Band gap and ionisation energy in sheets that contain antimony

VASP 6.6.1 calculations with r2SCAN+D4 provided the band gap and ionisation energy of the 8 sheets that contain antimony in the table. The crystal structures were relaxed beforehand with r2SCAN+D3(BJ), a different method from the one used for these values.

```
crystal	form	band gap (eV)	ionisation energy (eV)
Sb2Se3	2 layers	0.49	5.3
Sb4Te3Se3	single layer	0.78	5.2
BiSbTeSe2	2 layers	0.92	5.6
SbBr3	2 layers	3.13	7.0
InSbS	2 layers	1.79	5.4
BiSb5Te9	2 layers	0.66	4.9
BiSbTe3	2 layers	0.73	5.0
BiSbTe2Se	single layer	0.95	5.3
```

Crystals with a higher ionisation energy generally have a larger band gap as well. Although Sb2Se3 has a higher ionisation energy than BiSbTe3 (5.3 eV and 5.0 eV), its band gap of 0.49 eV is smaller than the 0.73 eV of BiSbTe3.